### Table of ionisation energy, minimum direct gap and electron affinity for films that contain bismuth

For 11 films that contain bismuth, the table gives the ionisation energy, minimum direct gap and electron affinity as we calculate them with LAK, using VASP. Before these calculations, PBEsol relaxes all crystal structures.

| crystal | crystal structure | film | ionisation energy (eV) | minimum direct gap (eV) | electron affinity (eV) |
|---|---|---|---|---|---|
| Na2YBiS4(11-20) | – | 8 Å, Y at the surface | 5.30 | 3.3 | 2.15 |
| Na3Bi(0001) | P6_3/mmc | 19.3 Å | 2.83 | 0.2 | 2.68 |
| NaBiS2(11-20) | R-3m | 8.0 Å | 4.98 | 2.4 | 2.75 |
| Na2BiSbS4(11-20) | – | 8 Å, Sb at the surface | 5.02 | 2.4 | 2.82 |
| BaAgBi(11-20) | P6_3/mmc | 9.8 Å | 3.55 | 0.4 | 3.14 |
| BiSbTe2Se(010) | Cm | 4.2 Å | 4.93 | 1.5 | 3.43 |
| AgBi2S3Cl(010) | P2_1/m | 4.0 Å | 5.58 | 1.9 | 3.68 |
| Ge2BiSbTe5(010) | Cm | 12.1 Å | 4.43 | 0.5 | 3.94 |
| BiSb(11-20) | R3m | 6.7 Å | 4.49 | 0.3 | 4.19 |
| BiAsO4(001) | I4_1/a | 8.7 Å | 7.62 | 3.5 | 4.23 |
| B3BiSbAs(11-20) | P3m1 | 7.3 Å | 4.75 | 0.9 | 4.24 |

BiAsO4(001) has the highest ionisation energy in the table, 7.62 eV, and Na3Bi(0001) has the lowest ionisation energy, 2.83 eV. Sorting the rows by minimum direct gap shows that the ionisation energy mostly grows along with it, so a larger minimum direct gap tends to mean a higher ionisation energy. NaBiS2(11-20) and AgBi2S3Cl(010) go against this tendency. The minimum direct gap of NaBiS2(11-20) is larger (2.4 eV against 1.9 eV), yet its ionisation energy is lower (4.98 eV against 5.58 eV).